Calculations with HSE06 in VASP gave band gaps for 11 crystals of space group Fm-3m, as tabulated below. Crystal structures were relaxed beforehand with PBE. The mean atomic mass is not a calculated result. It follows from the formula.

\begin{tabular}{lrr}
\hline
crystal & band gap (eV) & mean atomic mass (u) \\
\hline
Rb2HfCl6 & 5.5 & 62.5 \\
Cs2CuAsI6 & 0.6 & 116.6 \\
Cs2NiF6 & 4.3 & 48.7 \\
Rb2ScInF6 & 4.9 & 44.5 \\
Cs2LiInBr6 & 2.7 & 86.7 \\
ScPb2SbO6 & 4.1 & 67.7 \\
Na2YAuCl6 & 3.3 & 54.5 \\
K2ReI6 & 2.0 & 114.0 \\
Ba3WS6 & 0.7 & 78.8 \\
K2LuAgCl6 & 5.0 & 57.4 \\
Cs2InCuBr6 & 0.4 & 92.4 \\
\hline
\end{tabular}

Crystals with a higher mean atomic mass mostly have a smaller band gap. Rb2HfCl6 and Cs2NiF6 run against this tendency. Rb2HfCl6 has the higher mean atomic mass, 62.5 u against 48.7 u, yet its band gap is larger: 5.5 eV against 4.3 eV. Averaged over the 3 crystals that contain chlorine, band gap is 4.6 eV. Over the other crystals it is 2.5 eV.